This table collects calculated values for 20 films that contain oxygen. The properties shown are surface energy and mean nearest-neighbour distance, and every value comes from SevenNet-0 calculations in SevenNet.

```
crystal         crystal structure    film  surface energy (J/m²)  mean nearest-neighbour distance (Å)
LaNbSi2O8(100)              I-4m2  10.4 Å                  0.348                                1.738
GaInO3(100)                  C2/m   6.5 Å                  0.360                                1.934
ZnSnO3(001)                  C2/m  17.6 Å                  0.555                                1.980
CdO(110)              zinc blende  10.8 Å                  0.657                                2.179
Sr2TiO4(100)               I4/mmm   3.9 Å                  0.735                                2.058
NaTiO2(11-20)                R-3m   7.5 Å                  0.760                                2.068
PtRhO4(010)                  Cmmm   6.4 Å                  0.772                                1.958
GeO2(100)                  rutile   8.9 Å                  0.782                                1.873
Ba2LaTaO6(010)               C2/m   6.0 Å                  0.814                                2.157
LiBiO3(11-20)                R-3c   5.4 Å                  0.861                                1.999
AlGaO3(0001)                  R-3   8.8 Å                  0.891                                1.872
AlBiO3(11-20)                 R3c  10.8 Å                  1.019                                1.939
Sr2HfSnO6(100)               I4/m   8.5 Å                  1.095                                2.128
HfO2(100)                  Pca2_1   7.8 Å                  1.133                                2.003
Sn3PbO8(100)                 Cmmm   3.4 Å                  1.206                                2.069
TiAlO3(11-20)                 R-3   9.9 Å                  1.228                                1.870
HfSn3O8(010)                 Cmmm   3.4 Å                  1.504                                2.052
NbO(110)                    Pm-3m  16.8 Å                  1.555                                2.103
SiO2(010)                      Cc   8.8 Å                  1.671                                1.583
LiNbO3(001)                  C2/c  19.6 Å                  1.684                                1.911
```

The crystal with the highest surface energy is LiNbO3(001) (1.684 J/m²), and the one with the lowest surface energy is LaNbSi2O8(100) (0.348 J/m²). It is natural to ask whether the mean nearest-neighbour distance and the surface energy are linked. For the crystals in this table, there is no clear sign that they are. It is instructive to compare GaInO3(100) with LiNbO3(001). Their mean nearest-neighbour distance is almost the same (1.934 Å and 1.911 Å), yet the surface energy is 0.360 J/m² for GaInO3(100) and 1.684 J/m² for LiNbO3(001).